**Calculated density of states near the Fermi level, change in volume per atom and distance to the site's neighbours of point defects in crystals that contain aluminium**

For 20 point defects in crystals that contain aluminium, the density of states near the Fermi level, change in volume per atom and distance to the site's neighbours were calculated with PBEsol, using the unnamed plane-wave code. The table collects the results.

```json
[
  {"crystal": "Nb2AlMo2C3", "crystal structure": "P6_3/mmc", "defect": "25% W", "DOS within 0.4 eV of the Fermi level (states/eV per atom)": 0.5, "change in volume (%)": 0.0, "mean distance to neighbours (Å)": 2.0781},
  {"crystal": "Al5GaAs3N3", "crystal structure": "P3m1", "defect": "Ge-doped, cell of 48 atoms", "DOS within 0.4 eV of the Fermi level (states/eV per atom)": 0.1, "change in volume (%)": -0.3, "mean distance to neighbours (Å)": 2.4113},
  {"crystal": "MnAlCo2", "crystal structure": "Heusler", "defect": "Fe-doped, cell of 32 atoms", "DOS within 0.4 eV of the Fermi level (states/eV per atom)": 0.6, "change in volume (%)": 0.0, "mean distance to neighbours (Å)": 2.4248},
  {"crystal": "TiAlCu2", "crystal structure": "Heusler", "defect": "Ni-doped, cell of 32 atoms", "DOS within 0.4 eV of the Fermi level (states/eV per atom)": 0.4, "change in volume (%)": -0.4, "mean distance to neighbours (Å)": 2.5505},
  {"crystal": "Al3Ni2", "crystal structure": "P-3m1", "defect": "Cu-doped, cell of 45 atoms", "DOS within 0.4 eV of the Fermi level (states/eV per atom)": 0.3, "change in volume (%)": 0.4, "mean distance to neighbours (Å)": 2.5595},
  {"crystal": "ZnAl4Ni", "crystal structure": "I422", "defect": "Ag-doped, cell of 24 atoms", "DOS within 0.4 eV of the Fermi level (states/eV per atom)": 0.4, "change in volume (%)": 1.4, "mean distance to neighbours (Å)": 2.5812},
  {"crystal": "AlPt", "crystal structure": "P2_13", "defect": "Cu-doped, cell of 32 atoms", "DOS within 0.4 eV of the Fermi level (states/eV per atom)": 0.1, "change in volume (%)": -0.4, "mean distance to neighbours (Å)": 2.6191},
  {"crystal": "ScAl", "crystal structure": "CsCl type", "defect": "Ni-doped, cell of 32 atoms", "DOS within 0.4 eV of the Fermi level (states/eV per atom)": 0.5, "change in volume (%)": -1.9, "mean distance to neighbours (Å)": 2.6292},
  {"crystal": "AlPt3", "crystal structure": "P4/mbm", "defect": "25% Zn", "DOS within 0.4 eV of the Fermi level (states/eV per atom)": 0.6, "change in volume (%)": 0.0, "mean distance to neighbours (Å)": 2.6794},
  {"crystal": "Sr3NbAl2O9", "crystal structure": "P-3m1", "defect": "16.7% La", "DOS within 0.4 eV of the Fermi level (states/eV per atom)": 0.3, "change in volume (%)": -0.1, "mean distance to neighbours (Å)": 2.7064},
  {"crystal": "Ti2AlN", "crystal structure": "P6_3/mmc", "defect": "Bi-doped, cell of 32 atoms", "DOS within 0.4 eV of the Fermi level (states/eV per atom)": 0.5, "change in volume (%)": 4.0, "mean distance to neighbours (Å)": 2.7087},
  {"crystal": "Al5Mo", "crystal structure": "R-3c", "defect": "Ni-doped, cell of 48 atoms", "DOS within 0.4 eV of the Fermi level (states/eV per atom)": 0.2, "change in volume (%)": -0.7, "mean distance to neighbours (Å)": 2.7193},
  {"crystal": "Al6Ni3PtRu2", "crystal structure": "P4/mmm", "defect": "8.33% Ge", "DOS within 0.4 eV of the Fermi level (states/eV per atom)": 0.4, "change in volume (%)": 0.5, "mean distance to neighbours (Å)": 2.7538},
  {"crystal": "AlCu", "crystal structure": "C2/m", "defect": "Sn-doped, cell of 30 atoms", "DOS within 0.4 eV of the Fermi level (states/eV per atom)": 0.2, "change in volume (%)": 2.1, "mean distance to neighbours (Å)": 2.7718},
  {"crystal": "Al4NiPtIrRu", "crystal structure": "Pmmm", "defect": "Zn-doped, cell of 32 atoms", "DOS within 0.4 eV of the Fermi level (states/eV per atom)": 0.4, "change in volume (%)": 0.2, "mean distance to neighbours (Å)": 2.7836},
  {"crystal": "TiAl", "crystal structure": "P4/mmm", "defect": "Ta-doped, cell of 32 atoms", "DOS within 0.4 eV of the Fermi level (states/eV per atom)": 0.9, "change in volume (%)": 0.2, "mean distance to neighbours (Å)": 2.8200},
  {"crystal": "Al2Cu", "crystal structure": "I4/mcm", "defect": "3.12% Ni", "DOS within 0.4 eV of the Fermi level (states/eV per atom)": 0.4, "change in volume (%)": -1.0, "mean distance to neighbours (Å)": 2.8519},
  {"crystal": "ZrAl2Ga", "crystal structure": "I4/mmm", "defect": "Sn-doped, cell of 36 atoms", "DOS within 0.4 eV of the Fermi level (states/eV per atom)": 0.3, "change in volume (%)": 1.1, "mean distance to neighbours (Å)": 2.9629},
  {"crystal": "SrCaZr2Al8", "crystal structure": "R3m", "defect": "Ti-doped, cell of 48 atoms", "DOS within 0.4 eV of the Fermi level (states/eV per atom)": 0.5, "change in volume (%)": -0.5, "mean distance to neighbours (Å)": 3.1627},
  {"crystal": "Ba3Al3Ga2", "crystal structure": "P6_3/mmc", "defect": "K-doped, cell of 32 atoms", "DOS within 0.4 eV of the Fermi level (states/eV per atom)": 0.5, "change in volume (%)": 0.0, "mean distance to neighbours (Å)": 3.5224}
]
```

K-doped Ba3Al3Ga2 has the largest distance to the site's neighbours in the table, 3.5224 Å, and Nb2AlMo2C3 with 25% W has the smallest, at 2.0781 Å. For these crystals, the density of states near the Fermi level and the distance to the site's neighbours appear unrelated. Among the 3 crystals that contain gallium, the mean distance to the site's neighbours is 2.9655 Å. The other crystals give a mean of 2.6706 Å.